I calculated the volume per atom and net spin moment per atom of 8 crystals that contain sodium with PBE. The program used was VASP 6.6.1. The results are collected in the table. The mean atomic mass column was not calculated. It comes from the formula of each crystal.

```
crystal                volume per atom (Å³)  mean atomic mass (u)  net moment per atom (μB)
K6Na3MnBi4 (P6_3/mmc)                 36.84                  85.3                      0.00
NaVP2S7 (C2)                          26.58                  32.8                      0.18
Na2LiFeF6 (P-3m1)                     13.22                  22.3                      0.50
Na7Mn2Sb5 (P2_1/m)                    26.96                  62.8                      0.00
Na6CrAs4 (P6_3mc)                     24.81                  44.5                      0.00
Na8MnAs4 (Fd-3m)                      24.98                  41.4                      0.00
NaNb2FeO6 (P4/mmm)                    12.52                  36.1                      0.32
Na8MnP4 (Fd-3m)                       22.93                  27.9                      0.00
```

The volume per atom ranges from 12.52 Å³ for NaNb2FeO6 to 36.84 Å³ for K6Na3MnBi4. Most crystals with a larger volume per atom also show a higher mean atomic mass. This does not have to hold for every pair. The trend does not hold for NaVP2S7 and Na6CrAs4. NaVP2S7 has a volume per atom of 26.58 Å³, while Na6CrAs4 has 24.81 Å³. However, NaVP2S7 has a mean atomic mass of 32.8 u, which is lower than the 44.5 u of Na6CrAs4.